The table below lists the effective electron mass and minimum direct gap of 9 crystals of three elements, calculated at the LDA level with PySCF 2.15.1. The geometries were taken from earlier relaxations performed with PBE+D3(BJ). The column of mean atomic masses is derived from the formulas and is not a result of the calculations.

| crystal | structure | mean atomic mass (u) | electron mass (mₑ) | minimum direct gap (eV) |
|---|---|---|---|---|
| TaReS4 | Pm | 82.57 | 0.48 | 1.37 |
| ZrAsBr | P3m1 | 82.02 | 0.76 | 1.55 |
| MoTeSe | P6_3mc | 100.84 | 0.49 | 1.32 |
| In2Se2S | Cm | 83.93 | 0.28 | 0.55 |
| In2SeS | P6_3mc | 85.17 | 0.08 | 0.35 |
| SiGeN2 | P3m1 | 32.18 | 0.50 | 1.42 |
| As4Se3S3 | Cm | 63.28 | 0.16 | 0.78 |
| ZnPbSe2 | R3m | 107.63 | 0.17 | 0.67 |
| ZnCdCl4 | P2/m | 53.27 | 0.34 | 3.33 |

In general, a larger effective electron mass goes along with a larger minimum direct gap in this set. This trend does not hold for every pair, however. Of MoTeSe and ZnCdCl4, MoTeSe has the larger effective electron mass (0.49 mₑ against 0.34 mₑ), yet its minimum direct gap (1.32 eV) is smaller than that of ZnCdCl4 (3.33 eV). For the 5 crystals that contain selenium, the mean effective electron mass amounts to 0.24 mₑ, whereas the other crystals have a mean of 0.52 mₑ.